For this exercise we calculated the layer spacing, mean nearest-neighbour distance and energy above the bulk of 8 sheets that contain germanium with PET-OMat-S+D3(BJ), using UPET 0.3.1, and collected the results in the table.

```
crystal         form  layer spacing (Å)  mean nearest-neighbour distance (Å)  energy above the bulk (J/m²)
GeS2        2 layers              5.353                                2.247                         0.338
GeSnSe2S2   3 layers              5.928                                2.527                         0.366
GeSn2Se6    2 layers              6.014                                2.648                         0.400
TiGeTe6     2 layers              6.659                                2.790                         0.445
GeSnSb4Te8  2 layers             13.632                                2.973                         0.496
GeSn2Se5S   3 layers              6.013                                2.605                         0.382
GeSeS       4 layers              5.974                                2.479                         0.340
GeSnSb4Se8  2 layers             13.207                                2.779                         0.437
```

Compare the energy above the bulk with the layer spacing: where one is higher, the other is usually larger too. A counterexample is found in GeSnSe2S2 and GeSeS: 0.366 J/m² against 0.340 J/m² in energy above the bulk, so GeSnSe2S2 has the higher energy above the bulk, but 5.928 Å against 5.974 Å in layer spacing, so its layer spacing is smaller. No crystal in the table exceeds GeSnSb4Te8 in layer spacing (13.632 Å), and none falls below GeS2 (5.353 Å).